### Table of calculated lattice parameter a, formation energy and net spin moment per atom: crystals of the CsCl type

This table gives calculated values, not measured ones: the lattice parameter a, formation energy and net spin moment per atom of 9 crystals of the CsCl type, obtained with PBEsol in VASP 6.6.1.

```
crystal	a (Å)	formation energy (eV/atom)	net moment per atom (μB)
ZrCu	3.227	-0.110	0.0
RuRe	3.054	0.586	0.1
NiPd	2.933	0.084	0.5
CoOs	2.898	0.400	0.7
CoCu	2.791	0.271	0.7
CoRh	2.922	0.218	1.5
FePt	3.011	-0.010	1.7
DyMg	3.771	0.079	2.4
SmCd	3.813	-0.349	3.0
```

The highest formation energy belongs to RuRe (0.586 eV/atom), the lowest to SmCd (-0.349 eV/atom). Ranking the crystals by lattice parameter a and by formation energy gives broadly opposite orders, with a larger lattice parameter a usually meaning a lower formation energy. Counter to this tendency, the formation energy of RuRe (0.586 eV/atom) is higher than that of CoRh (0.218 eV/atom), even though the lattice parameter a of RuRe is larger (3.054 Å vs 2.922 Å). Averaged over the 3 crystals that contain cobalt, the formation energy is 0.296 eV/atom, compared with 0.047 eV/atom for the rest.